Below, the minimum optical phonon frequency, maximum zone-centre phonon frequency without LO shift and mean nearest-neighbour distance are listed for 14 crystals that contain sulfur. These values were obtained from calculations with MACE-MPA-0 in MACE. The mean atomic mass is not a result of the calculations but follows directly from the formula.

```
crystal       structure  min. optical phonon at Γ (cm⁻¹)  mean atomic mass (u)  max. phonon at Γ, no LO shift (cm⁻¹)  mean nearest-neighbour distance (Å)
Ge4Te2SeS          C2/m                            -80.5                 82.09                                   172                               2.8215
SrSnS2             Pmm2                            -96.8                 67.61                                   203                               2.8720
MnCr2S4          spinel                             84.4                 41.02                                   265                               2.4293
Mg2Pb4TeSe4S       Amm2                           -116.5                112.75                                   267                               2.8037
InSbS2            P-6m2                            -31.1                 75.17                                   280                               2.7435
Zn4HgSe2S3          R3m                             26.0                 71.62                                   302                               2.4146
ZrHfTi2S8          Pmm2                           -127.1                 51.83                                   307                               2.4323
Ag2Sb2Te3S3          Cm                            -26.4                 93.82                                   311                               2.5935
La4P2S3           P-6m2                            -30.0                 79.31                                   328                               2.8677
ZrNbGe2S8          Immm                            -89.5                 48.82                                   341                               2.4065
ZnGaS2Cl           P2/m                           -154.4                 46.93                                   365                               2.4040
GaCuS2             R-3m                             74.3                 49.35                                   432                               2.2101
ZnBeS2            P-4m2                            139.2                 34.63                                   512                               2.1937
NaMgAlS3           C2/c                           -133.6                 28.41                                   522                               2.3484
```

Of all crystals listed, SrSnS2 has the largest mean nearest-neighbour distance, at 2.8720 Å, and ZnBeS2 the smallest, at 2.1937 Å. The mean nearest-neighbour distance and the maximum zone-centre phonon frequency without LO shift broadly run in opposite directions: the crystals with a larger mean nearest-neighbour distance mostly have a lower maximum zone-centre phonon frequency without LO shift. This does not hold for La4P2S3 and MnCr2S4. The mean nearest-neighbour distance of La4P2S3 is larger (2.8677 Å against 2.4293 Å), but its maximum zone-centre phonon frequency without LO shift is higher, at 328 cm⁻¹ against 265 cm⁻¹. In the table of phonon frequencies, a negative value should be read as an imaginary frequency. Where one appears, the structure is not stable in the form that was computed.